### Point defects in crystals that contain cadmium: maximum atomic spin moment and gap between filled and empty levels

For 10 point defects in crystals that contain cadmium, the maximum atomic spin moment and gap between filled and empty levels were calculated with r2SCAN using VASP, and the results are given below.

```
crystal     crystal structure                                               defect  max. spin moment of an atom (μB)  gap between filled and empty levels (eV)
Ca3CdO4                  Cmmm                            P-doped, cell of 32 atoms                              0.34                                      0.00
CrAl3Cd2S8               R-3m  S vacancy (next to 3 Al and 1 Cd), cell of 27 atoms                              3.04                                      0.76
BeCd3S4                 P-43m                           Sb-doped, cell of 32 atoms                              0.24                                      0.00
ZnCdO2                    R3m                                              7.14% P                              0.27                                      0.18
MgCdSe2                  P3m1                           Sb-doped, cell of 36 atoms                              0.24                                      0.00
CdS                     I-4m2        25% Mn, +2% biaxial strain in the (001) plane                              4.38                                      1.05
Cd2GeSnO6                  R3           Cd vacancy (site 2 of 2), cell of 39 atoms                              0.25                                      0.03
MgZnCdO3                   Cm                                               25% Ag                              0.33                                      0.19
MgZn2CdO4                Amm2                           Mn-doped, cell of 32 atoms                              4.39                                      0.30
Cr2CdSe4               spinel                                             12.5% Ti                              3.21                                      0.04
```

CdS with 25% Mn and Mn-doped MgZn2CdO4 had nearly the same maximum atomic spin moment (4.38 μB and 4.39 μB), but their gap between filled and empty levels differed clearly (1.05 eV against 0.30 eV). A larger maximum atomic spin moment generally went together with a larger gap between filled and empty levels. P-doped Ca3CdO4 was an exception when compared with ZnCdO2 with 7.14% P. Its maximum atomic spin moment was larger, 0.34 μB against 0.27 μB, and yet its gap between filled and empty levels was smaller, 0.00 eV against 0.18 eV.